## Crystals that contain tellurium: calculated density of states near the Fermi level and Fermi velocity

Calculations with WC in FLEUR supplied the density of states near the Fermi level and Fermi velocity shown here for 8 crystals that contain tellurium. Structures used here were relaxed beforehand with rev-vdW-DF2. Only the formula is needed for the mean atomic mass, so it is not a result of the calculations.

```
crystal,structure,DOS within 0.2 eV of the Fermi level (states/eV per atom),mean Fermi velocity (×10⁵ m/s),mean atomic mass (u)
PtTeSe,P3m1,0.345,5.09,133.88
CoTe2,CdI2 type,0.503,5.70,104.71
TiTeSe,P3m1,0.415,3.58,84.81
HfTeSe,P3m1,0.215,3.97,128.35
NiTe2,CdI2 type,0.558,5.88,104.63
PdTe2,CdI2 type,0.477,6.89,120.54
PtTe2,CdI2 type,0.427,5.75,150.09
PdTeSe,P3m1,0.456,5.81,104.33
```

At 0.558 states/eV per atom, the density of states near the Fermi level of NiTe2 is the highest listed. HfTeSe sits at the other end with 0.215 states/eV per atom. Density of states near the Fermi level and Fermi velocity tend to rise together here: where the density of states near the Fermi level is higher, the Fermi velocity is usually higher too.

CoTe2 and PdTeSe run against this tendency: CoTe2 has the higher density of states near the Fermi level of the two (0.503 states/eV per atom against 0.456 states/eV per atom), yet its Fermi velocity is lower (5.70 ×10⁵ m/s against 5.81 ×10⁵ m/s). Along the series NiTe2 0.558 states/eV per atom, PdTe2 0.477 states/eV per atom, PtTe2 0.427 states/eV per atom, only one element changes, moving down its group, and the density of states near the Fermi level falls at each step.